This table summarises the estimated Vickers hardness, maximum zone-centre phonon frequency without LO shift, volume per atom and elastic constant C13 of 13 crystals that contain arsenic. Each value comes from a PBEsol calculation run in VASP.

| crystal | structure | estimated Vickers hardness (GPa) | max. phonon at Γ, no LO shift (cm⁻¹) | volume per atom (Å³) | C13 (GPa) |
|---|---|---|---|---|---|
| Al2Ga4Sb3As3 | P3m1 | 5 | 329 | 25.71 | 29.7 |
| GaIn2As2P | I-4m2 | 5 | 311 | 25.38 | 48.2 |
| GaIn4As5 | I-4 | 4 | 241 | 27.04 | 45.4 |
| In4Sb2AsP | R3m | 3 | 294 | 30.64 | 29.3 |
| Al5As2P3 | R3m | 7 | 452 | 21.41 | 43.1 |
| AlGa3SbAs3 | P3m1 | 5 | 363 | 24.29 | 29.8 |
| Al3B2As3P2 | R3m | 8 | 733 | 18.13 | 48.8 |
| Ga2InSbAs2 | I-4m2 | 5 | 238 | 26.47 | 42.9 |
| Al5As4P | I-4 | 6 | 406 | 22.40 | 56.9 |
| Ga2AsP | I-42d | 7 | 364 | 21.32 | 54.9 |
| Al2GaAsN2 | I-4m2 | 8 | 590 | 14.13 | 110.9 |
| Ga5InAs6 | P31m | 6 | 268 | 23.51 | 30.2 |
| Ga4SbAs3 | I-42m | 6 | 257 | 24.06 | 45.7 |

As a rule, though not in every case, the volume per atom is smaller where the maximum zone-centre phonon frequency without LO shift is higher. Al2Ga4Sb3As3 and Ga5InAs6 go against this tendency. Al2Ga4Sb3As3 has the higher maximum zone-centre phonon frequency without LO shift (329 cm⁻¹ against 268 cm⁻¹), yet its volume per atom is larger (25.71 Å³ against 23.51 Å³). Averaged over the 6 crystals that contain aluminium, the maximum zone-centre phonon frequency without LO shift is 479 cm⁻¹. The remaining crystals average 282 cm⁻¹.